Given below: c-axis Drude plasma energy and bulk modulus of 9 crystals of space group P-3m1. All values were calculated with PBE, using VASP 6.6.1.

| crystal | c-axis Drude plasma energy (eV) | bulk modulus (GPa) |
|---|---|---|
| Hf2TiC3 | 3.64 | 239.77 |
| ScAl2Ru3 | 3.83 | 178.93 |
| BeAl2Ni3 | 7.11 | 162.69 |
| Sc2AlRu3 | 4.51 | 158.83 |
| Sc3CuRu2 | 3.44 | 125.02 |
| Sc3Cu2Ru | 4.97 | 104.62 |
| LiMg2Ag3 | 7.76 | 56.46 |
| Li2MgAg3 | 7.13 | 48.80 |
| LaAl2Pb2 | 2.82 | 44.56 |

LiMg2Ag3 has the highest c-axis Drude plasma energy in the table, 7.76 eV, and LaAl2Pb2 the lowest, 2.82 eV. In this table, c-axis Drude plasma energy and bulk modulus show no clear relation. Though BeAl2Ni3 and Li2MgAg3 differ little in c-axis Drude plasma energy (7.11 eV against 7.13 eV), their bulk moduli differ clearly (162.69 GPa against 48.80 GPa).